Films with (11-20) faces: band gap and ionisation energy

The table covers 10 films with (11-20) faces. Their band gap and ionisation energy were obtained from calculations with PBE0@PBE in GPAW. Geometries were taken from a prior relaxation with PBEsol.

| crystal | crystal structure | film | band gap (eV) | ionisation energy (eV) |
|---|---|---|---|---|
| CaPbTe2(11-20) | R-3m | 6.8 Å | 1.607 | 4.767 |
| Si(11-20) | P6_3/mmc | 15.3 Å, H-capped | 2.106 | 5.186 |
| In2AsP(11-20) | R3m | 4.2 Å | 2.949 | 5.935 |
| InAlN2(11-20) | P3m1 | 5.0 Å | 2.516 | 6.352 |
| ZnHgSeS(11-20) | R3m | 4.1 Å | 3.387 | 6.736 |
| AlP(11-20) | wurtzite | 3.9 Å | 3.705 | 6.860 |
| LiInO2(11-20) | R-3m | 7.9 Å | 3.717 | 6.974 |
| GaN(11-20) | wurtzite | 11.1 Å | 3.782 | 7.102 |
| GaInS3(11-20) | R3c | 9.5 Å | 2.638 | 7.506 |
| BeO(11-20) | wurtzite | 13.5 Å | 8.372 | 9.049 |

The ionisation energy follows the band gap in most cases: a larger band gap, a higher ionisation energy. The trend does not hold for AlP(11-20) compared with GaInS3(11-20). With a band gap of 3.705 eV against 2.638 eV, AlP(11-20) still has the lower ionisation energy, 6.860 eV against 7.506 eV. BeO(11-20) has the highest ionisation energy in the table (9.049 eV), and CaPbTe2(11-20) has the lowest ionisation energy (4.767 eV).